Comparing change in volume per atom and distance to the site's neighbours across point defects in crystals that contain silver

This table lists the change in volume per atom and distance to the site's neighbours of 16 point defects in crystals that contain silver. The values were calculated with PET-OMAD-S in UPET.

| crystal | crystal structure | defect | change in volume (%) | mean distance to neighbours (Å) |
|---|---|---|---|---|
| K2AgBiSb2 | P-4m2 | Pb-doped, cell of 24 atoms | -0.4 | 3.047 |
| Al2CuAg | R3m | 25% Au | 2.3 | 2.779 |
| AgGaS2 | I-42d | Ge-doped, cell of 32 atoms | 1.0 | 2.459 |
| Ag3Au3Sn2 | P-6m2 | 25% Bi | 2.0 | 3.015 |
| ScZrAgSe4 | Imma | N-doped, cell of 56 atoms | -1.8 | 2.113 |
| Mg4CdAg5 | P4/mmm | 12.5% In | 0.8 | 2.877 |
| CuAgAu3Sn3 | Pm | 8.33% Cd | 0.2 | 2.921 |
| Ag3Sb | Pmm2 | Mg-doped, cell of 32 atoms | 0.6 | 3.007 |
| LiAg7 | Fm-3m | Cu-doped, cell of 32 atoms | -1.1 | 2.801 |
| Ag2F | CdI2 type | Au-doped, cell of 27 atoms | 0.3 | 2.668 |
| TaAgS3 | Cmcm | 16.7% P | -0.5 | 2.466 |
| K2Ag8Te3Se3 | Pmm2 | La-doped, cell of 32 atoms | -2.7 | 3.824 |
| InAgSe2 | R-3m | 7.14% Bi | 2.0 | 2.939 |
| Ag2O | Cmme | 25% N, +1.6% biaxial strain in the (110) plane | -1.7 | 2.000 |
| CuAgSn | I4/mmm | 10% Zn | -1.5 | 2.704 |
| AlCu3Ag4 | Pmm2 | 6.25% Cd | 0.6 | 2.807 |

- There is no obvious pattern linking the distance to the site's neighbours to the change in volume per atom in these data.
- The distance to the site's neighbours ranges from 2.000 Å for Ag2O with 25% N to 3.824 Å for La-doped K2Ag8Te3Se3.
- In distance to the site's neighbours, Al2CuAg with 25% Au and Cu-doped LiAg7 are very close, at 2.779 Å and 2.801 Å. In change in volume per atom, they are far apart, at 2.3 % and -1.1 %.